Crystals of space group C2: calculated formation energy and maximum atomic spin moment

For 8 crystals of space group C2, the formation energy and maximum atomic spin moment given below were computed with VASP 6.6.1 at the PBE+U level.

```
crystal      formation energy (eV/atom)  max. spin moment of an atom (μB)
CrFeAg2O4                        −1.462                               4.3
K2Fe4GeO9                        −1.813                               4.2
CdCoPO5                          −1.911                               3.0
Na5FeGe2O8                       −2.020                               4.2
ScMn3Bi4O12                      −2.049                               3.9
Li5Mn2CoO8                       −2.062                               3.1
SrMnNiF7                         −3.050                               3.8
Zr2CrAg2F14                      −3.165                               2.9
```

The highest formation energy in the table, −1.462 eV/atom, belongs to CrFeAg2O4, and the lowest, −3.165 eV/atom, to Zr2CrAg2F14. The maximum atomic spin moment generally follows the formation energy, being larger in crystals whose formation energy is higher. One departure from the trend concerns CdCoPO5 and ScMn3Bi4O12: the formation energy of CdCoPO5 is higher (−1.911 eV/atom versus −2.049 eV/atom), yet its maximum atomic spin moment (3.0 μB) is smaller than that of ScMn3Bi4O12 (3.9 μB). The comparison of ScMn3Bi4O12 with Li5Mn2CoO8 is instructive: the formation energy is practically equal (−2.049 eV/atom versus −2.062 eV/atom), while the maximum atomic spin moment differs clearly (3.9 μB versus 3.1 μB). The mean formation energy is −1.765 eV/atom for the 3 crystals that contain iron and −2.447 eV/atom for all others.